## Results for films that contain oxygen: minimum direct gap and electron affinity

So far I have finished 9 films that contain oxygen. The table shows their minimum direct gap and electron affinity, all calculated with r2SCAN in GPAW. For the structures I used geometries previously relaxed with LDA.

| crystal | crystal structure | film | minimum direct gap (eV) | electron affinity (eV) |
|---|---|---|---|---|
| Hf3Sn2O10(100) | – | 9 Å, Sn at the surface | 1.25 | 4.623 |
| Ga3InO6(100) | – | 12 Å, In at the surface | 2.89 | 3.964 |
| Ga2O3(100) | – | 12 Å, Ga at the surface | 3.12 | 4.225 |
| AlGa3O6(100) | – | 12 Å, Al at the surface | 3.51 | 3.511 |
| GeO2(0001) | P3_221 | 11.3 Å | 3.76 | 4.882 |
| HfO2(100) | – | 9 Å, Hf at the surface | 3.78 | 1.453 |
| MgO(110) | – | 8 Å, Mg at the surface | 3.78 | 2.162 |
| ZrTiO4(100) | I-4m2 | 7.7 Å | 3.78 | 3.516 |
| SiO2(110) | rutile | 14.7 Å | 4.77 | 3.438 |

Broadly, a crystal with a larger minimum direct gap has a smaller electron affinity in these results. The trend fails for GeO2(0001) and Ga3InO6(100). GeO2(0001) leads in minimum direct gap, 3.76 eV to 2.89 eV, and yet its electron affinity of 4.882 eV is larger than the 3.964 eV of Ga3InO6(100). I compared GeO2(0001) and HfO2(100), whose minimum direct gap is almost the same at 3.76 eV and 3.78 eV. Their electron affinity, however, is clearly different, 4.882 eV for the first and 1.453 eV for the second.